## Computed values of change in volume per atom, density of states near the Fermi level and distance to the site's neighbours for point defects in crystals that contain germanium

Using r2SCAN in VASP, the change in volume per atom, density of states near the Fermi level and distance to the site's neighbours were calculated for 8 point defects in crystals that contain germanium, and these values make up the table below.

```
crystal      crystal structure                      defect  change in volume (%)  DOS within 0.4 eV of the Fermi level (states/eV per atom)  mean distance to neighbours (Å)
Si5GeSn2                   R3m   P-doped, cell of 32 atoms                  −0.2                                                      0.117                           2.4287
Ge3Sn                      R3m                    14.3% In                  −0.1                                                      0.139                           2.5934
Ge2PbC3                   P3m1  Sn-doped, cell of 24 atoms                   2.6                                                      0.141                           2.1894
Si4Ge3C                    R3m                      25% In                   6.8                                                      0.155                           2.6333
Si4Ge2SnC3                P3m1  As-doped, cell of 30 atoms                   5.1                                                      0.166                           2.3078
Pd2Pt2Si3Ge                 Pm                    12.5% Au                   0.8                                                      0.266                           2.7405
Ge                       Pm-3m  Bi-doped, cell of 32 atoms                   2.5                                                      0.449                           2.8602
Ti2Ta2Si3Ge                 Pm  In-doped, cell of 32 atoms                   1.5                                                      0.556                           2.8103
```

Of all the crystals in the table, Bi-doped Ge has the largest distance to the site's neighbours at 2.8602 Å, while Sn-doped Ge2PbC3 has the smallest distance to the site's neighbours at 2.1894 Å. In most cases, the crystals with a higher density of states near the Fermi level are also the ones whose distance to the site's neighbours is larger, so the two properties tend to rise together. Not all crystals fit this pattern, as the case of Sn-doped Ge2PbC3 and P-doped Si5GeSn2 shows: the density of states near the Fermi level of Sn-doped Ge2PbC3 is higher (0.141 states/eV per atom against 0.117 states/eV per atom), while its distance to the site's neighbours is smaller (2.1894 Å against 2.4287 Å).